### Table of lattice thermal conductivity at 300 K, density and minimum direct gap, crystals of space group Pmc2_1

The table gives lattice thermal conductivity at 300 K, density and minimum direct gap of 8 crystals of space group Pmc2_1. These are calculated values, obtained with r2SCAN in the unnamed code.

```
crystal  lattice thermal conductivity at 300 K (W/(m K))  density (g/cm³)  minimum direct gap (eV)
MgZnS2                                              14.5             3.02                    3.307
ZnBeS2                                              22.7             3.41                    3.883
MgZnSe2                                             12.6             4.19                    2.505
MgZnO2                                              33.1             4.28                    2.661
MgZnTe2                                             10.1             4.59                    2.168
MgCdTe2                                              5.0             4.71                    2.063
GaInAsP                                             25.7             4.99                    0.961
ZnCdTe2                                              5.6             5.65                    1.397
```

The minimum direct gap ranges from 0.961 eV for GaInAsP to 3.883 eV for ZnBeS2. Crystals with a higher density mostly have a smaller minimum direct gap. The trend fails for ZnBeS2 and MgZnS2. Of the two, ZnBeS2 has the higher density, at 3.41 g/cm³ against 3.02 g/cm³. Yet its minimum direct gap of 3.883 eV is larger than the 3.307 eV of MgZnS2.